Table of degree of spin polarisation near the Fermi level and volume per atom for crystals that contain oxygen

The table lists degree of spin polarisation near the Fermi level and volume per atom for 17 crystals that contain oxygen. All values were calculated with PBEsol in VASP.

\begin{tabular}{lrrr}
\hline
crystal & structure & degree of spin polarisation (\%) & volume per atom (Å³) \\
\hline
Nd2ZnO4 & I4/mmm & 99.82 & 13.19 \\
FeNiBi2O6 & R3 & 96.90 & 11.31 \\
Ce2AlBiO6 & P4/mmm & 95.97 & 13.51 \\
Sr2TiCoO6 & P4/mmm & 87.40 & 11.14 \\
Ce2AlRuO6 & P4/mmm & 82.35 & 11.16 \\
Ca2CoO3 & Immm & 76.18 & 11.88 \\
SrCrInO4 & I4mm & 74.82 & 12.20 \\
La3TiO6 & P-62m & 74.54 & 19.80 \\
V2TeO2 & I4\_1md & 70.55 & 15.23 \\
CeRuPO & P4/nmm & 58.92 & 15.50 \\
InFeO3 & R3m & 54.50 & 10.70 \\
Ba2RuPbO6 & P4/mmm & 39.62 & 14.65 \\
LaMnO3 & cubic perovskite & 27.92 & 11.31 \\
Y2Mn2S3O3 & P-4m2 & 25.91 & 15.58 \\
ScFeO3 & P4mm & 18.90 & 11.97 \\
YVO3 & cubic perovskite & 16.52 & 10.72 \\
Zn2CuO3 & I4/mmm & 14.83 & 9.57 \\
\hline
\end{tabular}

The degree of spin polarisation near the Fermi level does not follow the volume per atom in any clear way here.

Calculations of this kind do not establish that a crystal can be made. Some of the crystals here exist only on paper.